**Mean nearest-neighbour distance and formation energy in crystals that contain indium**

Using UPET and PET-OMat-S, I worked out the mean nearest-neighbour distance and formation energy of 12 crystals that contain indium. The results are gathered in the table.

```
crystal             mean nearest-neighbour distance (Å)  formation energy (eV/atom)
CrInFeCu (P4mm)                                    2.59                      0.3724
In3Cu7 (C2)                                        2.65                      0.0621
Al3InBi3As (Cm)                                    2.67                     -0.0010
Ga4InSb4P (R3m)                                    2.65                     -0.1128
Ga3In3Sb2As4 (Cm)                                  2.58                     -0.1950
In6SbAs4P (Cm)                                     2.66                     -0.2010
Ga2In2SbP3 (Cm)                                    2.48                     -0.2153
InAlN2 (P2/m)                                      2.15                     -0.3338
Ga5InAs3P3 (Pm)                                    2.42                     -0.3360
AlGa2InP4 (P3m1)                                   2.41                     -0.3960
Zn2InCuSe4 (I-42m)                                 2.48                     -0.5687
Al2GaInN4 (I-4)                                    1.95                     -0.8138
```

The mean nearest-neighbour distance and the formation energy largely move in step: the larger the one, the higher the other, as a rule. In6SbAs4P and CrInFeCu break the pattern. With 2.66 Å, In6SbAs4P has the larger mean nearest-neighbour distance (against 2.59 Å for CrInFeCu), while its formation energy of -0.2010 eV/atom is lower than the 0.3724 eV/atom of CrInFeCu. CrInFeCu has the highest formation energy here (0.3724 eV/atom), while Al2GaInN4 sits at the other end with -0.8138 eV/atom. Nearly equal mean nearest-neighbour distances need not mean similar formation energies. CrInFeCu has 2.59 Å and 0.3724 eV/atom, Ga3In3Sb2As4 has 2.58 Å and -0.1950 eV/atom.